### Band gap and maximum atomic spin moment of crystals of four elements

Calculations with PBE+U in GPAW 26.7.0 were carried out for 8 crystals of four elements. The table lists the resulting band gap and maximum atomic spin moment. The geometries used were taken from prior relaxations with PBE. Unlike the other columns, the mean atomic mass came directly from the composition.

```
crystal     structure  band gap (eV)  max. spin moment of an atom (μB)  mean atomic mass (u)
LiTiFeO4         Imm2            1.7                             4.072                    25
Li2ZrNiO4        C2/m            3.2                             1.781                    28
CaMgFe4O8         R3m            1.2                             4.103                    30
NaZr2CoF11       C2/m            3.6                             2.715                    32
La2TiMnO6      P4/mmm            0.0                             4.071                    48
NbFeSn2O6      P4/mmm            0.4                             4.240                    48
Sr2HfMnO6      P4/mmm            0.0                             3.382                    50
TiCrPb2O6      P4/mmm            0.0                             2.610                    61
```

As a rule, where the mean atomic mass was higher, the band gap was smaller. The trend did not hold for NaZr2CoF11 compared with LiTiFeO4. Although NaZr2CoF11 had the higher mean atomic mass (32 u versus 25 u), its band gap (3.6 eV) was larger than that of LiTiFeO4 (1.7 eV).